### Computed formation energy, minimum direct gap, volume per atom and density for a set of crystals that contain sulfur

The formation energy, minimum direct gap, volume per atom and density given below for 7 crystals that contain sulfur were obtained from SOGGA calculations performed with VASP 6.6.1.

```
crystal,structure,formation energy (eV/atom),minimum direct gap (eV),volume per atom (Å³),density (g/cm³)
PtS,P4_2/mmc,-0.431,0.511,18.09,10.43
Cu2HgSiS4,Pmn2_1,-0.427,0.570,18.56,5.41
MgZn3SeS3,R3m,-0.855,1.996,20.61,3.98
In4SeC2S,I-4,0.214,0.510,20.87,5.91
Ba2Ca2BiPS,I4mm,-1.238,0.257,32.24,4.61
Ba2Ca2BiAsS,I4mm,-1.295,0.328,32.89,4.84
Ba2Ca2BiSbS,I4mm,-1.336,0.381,34.38,4.95
```

In most cases, a crystal whose formation energy is higher has a volume per atom that is smaller. A comparison of In4SeC2S and PtS runs against this tendency. In4SeC2S has the higher formation energy of the two (0.214 eV/atom against -0.431 eV/atom), while its volume per atom (20.87 Å³) is larger than that of PtS (18.09 Å³).